# Calculated distance to the site's neighbours, density of states near the Fermi level and substitution energy of manganese-doped crystals

Calculations with PBEsol in the unnamed plane-wave code gave the distance to the site's neighbours, density of states near the Fermi level and substitution energy of the 16 manganese-doped crystals shown below.

```
crystal   crystal structure                                                             defect  mean distance to neighbours (Å)  DOS within 0.4 eV of the Fermi level (states/eV per atom)  substitution energy (eV)
FeCoB                  Fmmm                                         Mn-doped, cell of 36 atoms                             2.44                                                      0.880                    -0.074
LaFeSi               P4/nmm                                         Mn-doped, cell of 24 atoms                             2.35                                                      0.879                     0.483
BaFeO3             P6_3/mmc                                         Mn-doped, cell of 30 atoms                             1.91                                                      0.303                    -1.065
WMo                    C2/m                                         Mn-doped, cell of 24 atoms                             2.70                                                      0.625                     0.576
FePt3                P4/mmm                                         Mn-doped, cell of 32 atoms                             2.74                                                      0.914                    -0.456
TiNbSi4                F222                                         Mn-doped, cell of 36 atoms                             2.80                                                      0.343                     1.768
TiVSi4                 Amm2                                         Mn-doped, cell of 36 atoms                             2.56                                                      0.481                     1.711
TiIr3            Cu3Au type                                         Mn-doped, cell of 32 atoms                             2.67                                                      0.722                     2.470
RuSi              CsCl type                                         Mn-doped, cell of 32 atoms                             2.45                                                      0.170                     0.392
Cu3AuSn4              P-3m1                                         Mn-doped, cell of 32 atoms                             2.66                                                      0.363                     0.599
WMo2                   C2/m                                         Mn-doped, cell of 36 atoms                             2.70                                                      0.622                     0.624
Al2WMo5               P-4m2                                         Mn-doped, cell of 32 atoms                             2.83                                                      0.470                     0.308
Li4TiNb3               R-3m  Mn-doped, −1% biaxial strain in the (111) plane, cell of 32 atoms                             2.61                                                      0.630                    -2.127
FeNi2                I4/mmm                                         Mn-doped, cell of 27 atoms                             2.48                                                      1.047                     0.270
PdSe2                  Pa-3                                         Mn-doped, cell of 24 atoms                             2.37                                                      0.583                    -0.448
TiPt3            Cu3Au type                                         Mn-doped, cell of 32 atoms                             2.72                                                      0.605                     0.614
```

Within this set, the density of states near the Fermi level does not follow the substitution energy in any recognizable way. Dividing the table by whether the crystals contain iron gives 5 crystals with a mean density of states near the Fermi level of 0.805 states/eV per atom and a remainder with a mean of 0.510 states/eV per atom. At the two ends of the range in density of states near the Fermi level stand Mn-doped FeNi2, with 1.047 states/eV per atom, and Mn-doped RuSi, with 0.170 states/eV per atom.

Only neutral defects are considered. The pure elements serve as the reservoir for exchanged atoms.